# Crystals of three elements compared by elastic constant C12, longitudinal speed of sound and phonon-limited resistivity at 300 K

The table lists the elastic constant C12, longitudinal speed of sound and phonon-limited resistivity at 300 K of 10 crystals of three elements. All values were calculated with PBEsol in the unnamed code.

| crystal | C12 (GPa) | longitudinal speed of sound (km/s) | resistivity from phonons at 300 K (μΩ cm) |
|---|---|---|---|
| La3AlN (Pm-3m) | 34.3 | 4.69 | 32.69 |
| La3InN (Pm-3m) | 36.6 | 4.36 | 33.74 |
| Ti3InN2 (P6_3/mmc) | 81.8 | 7.30 | 63.81 |
| In3NiPd (P3m1) | 87.0 | 4.40 | 8.27 |
| NbAl2W5 (P-4m2) | 124.0 | 5.55 | 24.00 |
| Al2NiAg (Heusler) | 130.5 | 5.46 | 7.42 |
| AgIr2W (P4/mmm) | 130.5 | 4.63 | 15.32 |
| Al2CoRu (Heusler) | 138.3 | 7.09 | 5.56 |
| NbWMo2 (P4/mmm) | 223.4 | 5.90 | 3.98 |
| TaNbC2 (P4/nmm) | 268.9 | 7.44 | 17.76 |

In this table, the phonon-limited resistivity at 300 K tends to be lower where the elastic constant C12 is higher. TaNbC2 has a higher elastic constant C12 than Al2NiAg, at 268.9 GPa against 130.5 GPa. Yet its phonon-limited resistivity at 300 K is higher, at 17.76 μΩ cm against 7.42 μΩ cm.

Ti3InN2 and La3AlN form a further exception. Ti3InN2 has the higher elastic constant C12, 81.8 GPa against 34.3 GPa, yet its phonon-limited resistivity at 300 K is higher, 63.81 μΩ cm against 32.69 μΩ cm. Of all entries, TaNbC2 shows the highest elastic constant C12 (268.9 GPa). The lowest elastic constant C12 belongs to La3AlN (34.3 GPa).